# Net spin moments per atom calculated for crystals of three elements

Using Quantum ESPRESSO, the net spin moments per atom of the 6 crystals of three elements collected in this table were computed with WC. For every crystal, the structure entering these calculations had first been relaxed with PBEsol. As for the mean atomic mass, it is fixed by the formula and does not depend on the calculations.

| crystal | net moment per atom (μB) | mean atomic mass (u) |
|---|---|---|
| FeSbO3 (R3c) | 0.97 | 45.12 |
| CoNi2Cu3 (P3m1) | 0.39 | 61.16 |
| Cr2CuSe4 (spinel) | 0.74 | 69.06 |
| KFe2Sb2 (I4/mmm) | 0.82 | 78.86 |
| FeCo2Ni (P3m1) | 1.58 | 58.10 |
| NiAg2Rh (P4/mmm) | 0.25 | 94.34 |

In most cases, a higher mean atomic mass goes together with a smaller net spin moment per atom. Compared with CoNi2Cu3, KFe2Sb2 has a higher mean atomic mass (78.86 u vs. 61.16 u) and still a larger net spin moment per atom (0.82 μB vs. 0.39 μB), contrary to the trend. Of all entries, NiAg2Rh has the smallest net spin moment per atom at 0.25 μB, whereas FeCo2Ni reaches 1.58 μB, the largest net spin moment per atom listed.